**The elastic constant C13, maximum zone-centre phonon frequency without LO shift and elastic constant C12 of selected crystals of space group P-6m2, as calculated**

For 13 crystals of space group P-6m2, we report the elastic constant C13, maximum zone-centre phonon frequency without LO shift and elastic constant C12 as obtained from calculations with PET-OMat-S, run in UPET.

```
crystal	C13 (GPa)	max. phonon at Γ, no LO shift (cm⁻¹)	C12 (GPa)
ZrTa4N5	149.1	601	164.0
TiGa2Ag	64.4	273	62.0
Rb2HfCdSe4	7.1	240	36.8
Co3NiCu3Hg	101.4	255	117.9
Sc7V	34.7	237	52.8
HfW5N6	281.2	616	254.4
Cu2AgSb	66.9	226	94.0
Fe11Ni	65.1	293	77.0
Nb3AlN4	119.0	700	168.2
Al2NiAg	62.7	305	76.5
TaNb4N5	150.7	648	184.9
Ni2HgSn	69.3	250	85.4
Nd2GaAu2Bi	43.6	157	67.7
```

The maximum zone-centre phonon frequency without LO shift ranges from 157 cm⁻¹ for Nd2GaAu2Bi up to 700 cm⁻¹ for Nb3AlN4. A higher elastic constant C13 mostly goes together with a higher maximum zone-centre phonon frequency without LO shift in this set, with some exceptions. An example that runs the other way is Ni2HgSn, whose elastic constant C13 of 69.3 GPa is higher than the 62.7 GPa of Al2NiAg, while its maximum zone-centre phonon frequency without LO shift, 250 cm⁻¹, is lower than the 305 cm⁻¹ found for Al2NiAg. Taken together, the 4 crystals in the table that contain nitrogen reach a mean maximum zone-centre phonon frequency without LO shift of 641 cm⁻¹, while the others average 248 cm⁻¹.